Films that contain silver: density of states near the Fermi level, mean nearest-neighbour distance and net spin moment per atom

Calculated density of states near the Fermi level, mean nearest-neighbour distance and net spin moment per atom for 6 films that contain silver. Method: PBEsol. Code: unnamed code.

| crystal | film | DOS within 0.2 eV of the Fermi level (states/eV per atom) | mean nearest-neighbour distance (Å) | net moment per atom (μB) |
|---|---|---|---|---|
| NaCr2Ag3O4(10-10) | 10 Å, Na at the surface | 0.3 | 2.033 | 0.55 |
| Cr2Ag3AuO4(10-10) | 10 Å, Au at the surface | 0.3 | 2.038 | 0.52 |
| Fe3Co5Ag2(110) | 10 Å, Ag at the surface | 0.8 | 2.382 | 1.62 |
| Ni6CuAg(111) | 8 Å, Ag at the surface | 1.3 | 2.428 | 0.39 |
| Al2Co3Ag(001) | 12 Å, Ag at the surface | 0.9 | 2.444 | 0.35 |
| Ti2Ag3(001) | 10 Å, Ti at the surface | 1.3 | 2.846 | 0.45 |

Where the net spin moment per atom is larger, the mean nearest-neighbour distance is mostly smaller. Fe3Co5Ag2(110) and NaCr2Ag3O4(10-10) go against this. Net spin moment per atom: 1.62 μB for Fe3Co5Ag2(110), 0.55 μB for NaCr2Ag3O4(10-10). Mean nearest-neighbour distance: 2.382 Å for Fe3Co5Ag2(110), 2.033 Å for NaCr2Ag3O4(10-10). So Fe3Co5Ag2(110) has the larger net spin moment per atom but the larger mean nearest-neighbour distance. The net spin moment per atom of Fe3Co5Ag2(110) is the largest here, 1.62 μB. That of Al2Co3Ag(001) is the smallest, 0.35 μB.